Calculated outward shift of the neighbours, defect formation energy, maximum shift of a host atom and density of states near the Fermi level of point defects in crystals that contain nitrogen

For 19 point defects in crystals that contain nitrogen, outward shift of the neighbours, defect formation energy, maximum shift of a host atom and density of states near the Fermi level were computed. The method was PBEsol, and the program was Quantum ESPRESSO 7.5. The table shows the results.

```
crystal    crystal structure                                                                defect  mean outward shift of neighbours (Å)  defect formation energy (eV)  max. shift of a host atom (Å)  DOS within 0.4 eV of the Fermi level (states/eV per atom)
Ti4NbN5                 C2/m                   N vacancy (next to 1 Nb and 5 Ti), cell of 29 atoms                                  0.08                          2.67                           0.09                                                        0.4
TiNbCN                P4/mmm                                   Ti-on-Nb antisite, cell of 32 atoms                                 -0.03                         -0.99                           0.03                                                        0.4
TiMoN2                  P3m1                            Mo vacancy (site 1 of 2), cell of 31 atoms                                  0.08                          2.46                           0.25                                                        0.5
InN                   I4/mmm  N vacancy, −2.4% biaxial strain in the (001) plane, cell of 31 atoms                                  0.01                          1.81                           0.05                                                        0.1
Sc3AlN                 Pm-3m                                           N vacancy, cell of 39 atoms                                  0.04                          5.09                           0.04                                                        0.5
ZrTiN2                  R-3m                                          Ti vacancy, cell of 27 atoms                                  0.11                          3.51                           0.12                                                        0.3
TiTaNb2N4               P3m1                                          Ta vacancy, cell of 31 atoms                                  0.09                          3.74                           0.21                                                        0.4
In2PN                   P3m1              P-on-In antisite (next to 3 N and 1 P), cell of 36 atoms                                 -0.49                          1.19                           0.56                                                        0.2
Zr5CN4                  R-3m                             N vacancy (site 2 of 2), cell of 29 atoms                                  0.08                          3.42                           0.09                                                        0.3
Ti2CN                   Amm2                             N vacancy (site 3 of 3), cell of 23 atoms                                  0.08                          3.07                           0.09                                                        0.3
TaNbCN                   R3m                                          Nb vacancy, cell of 27 atoms                                  0.04                          2.37                           0.14                                                        0.3
YIn3N4                 Pm-3m                                           Y vacancy, cell of 31 atoms                                  0.06                          9.62                           0.06                                                        0.6
Zr3Ti5N4                Amm2                     Ti-on-Zr antisite (site 2 of 3), cell of 24 atoms                                 -0.08                         -0.05                           0.10                                                        0.5
Ta2WMoN4                P3m1                      W-on-Ta antisite (site 2 of 2), cell of 32 atoms                                 -0.01                          1.44                           0.01                                                        0.3
WN                  wurtzite                                           N vacancy, cell of 35 atoms                                 -0.11                          1.24                           0.19                                                        0.6
Ti4CN3                P4/mmm                             N vacancy (site 2 of 2), cell of 31 atoms                                  0.08                          2.83                           0.08                                                        0.4
Ta5NbN6                  P-6                            Ta vacancy (site 3 of 4), cell of 35 atoms                                  0.06                          4.22                           0.10                                                        0.2
Zr2TiN3                P-3m1                                          Zr vacancy, cell of 23 atoms                                  0.07                          3.57                           0.11                                                        0.3
Ga2AsN                  P3m1                                   Ga-on-As antisite, cell of 36 atoms                                 -0.01                          0.71                           0.15                                                        0.1
```

Crystals with a larger outward shift of the neighbours mostly have a higher defect formation energy as well. The N vacancy in Ti4NbN5 does not follow this. Its outward shift of the neighbours is larger than that of the N vacancy in Sc3AlN, 0.08 Å against 0.04 Å. Yet its defect formation energy is lower: 2.67 eV against 5.09 eV. The crystals that contain indium number 3. Their outward shift of the neighbours is -0.14 Å on average, against 0.04 Å for the others. The outward shift of the neighbours is largest for the Ti vacancy in ZrTiN2 (0.11 Å) and smallest for the P-on-In antisite in In2PN (-0.49 Å).

The defects are neutral. Their energies are for atoms exchanged with the pure elements.